The table lists the surface energy, density of states near the Fermi level and work function of 9 films that contain germanium, calculated with PBEsol in VASP 6.6.1.

| crystal | crystal structure | film | surface energy (J/m²) | DOS within 0.2 eV of the Fermi level (states/eV per atom) | work function (eV) |
|---|---|---|---|---|---|
| TiGe2(010) | Fddd | 4.3 Å | 1.646 | 0.728 | 4.7 |
| MnPdGe(10-10) | P-62m | 4.1 Å | 1.545 | 0.568 | 4.5 |
| Ni3Ge2(11-20) | P-6m2 | 7.7 Å | 1.506 | 0.603 | 4.9 |
| Si2GeSnC2(010) | Cm | 5.2 Å | 1.492 | 0.400 | 5.0 |
| NiPtGe(100) | Pmmn | 9.8 Å | 1.362 | 0.551 | 4.8 |
| Si2Ge3Pb(010) | Imm2 | 6.1 Å | 0.979 | 0.273 | 4.8 |
| CoPdGe2(001) | P2_1 | 9.7 Å | 0.869 | 0.479 | 4.5 |
| BeGeAs2(11-20) | R3m | 5.7 Å | 0.853 | 0.278 | 5.3 |
| LiTlGe(10-10) | P6_3mc | 11.7 Å | 0.471 | 0.236 | 4.1 |

The density of states near the Fermi level and the surface energy largely increase together: the higher the surface energy, the higher the density of states near the Fermi level in most cases. One deviation is found for MnPdGe(10-10) and Ni3Ge2(11-20). The surface energy is 1.545 J/m² for MnPdGe(10-10) and 1.506 J/m² for Ni3Ge2(11-20), while the density of states near the Fermi level is 0.568 states/eV per atom and 0.603 states/eV per atom, so the density of states near the Fermi level of MnPdGe(10-10) is lower despite its higher surface energy. The highest surface energy in the table is found for TiGe2(010) (1.646 J/m²), the lowest for LiTlGe(10-10) (0.471 J/m²). Although the surface energy is almost equal for Ni3Ge2(11-20) and Si2GeSnC2(010), at 1.506 J/m² and 1.492 J/m², the density of states near the Fermi level differs markedly: 0.603 states/eV per atom for Ni3Ge2(11-20) against 0.400 states/eV per atom for Si2GeSnC2(010).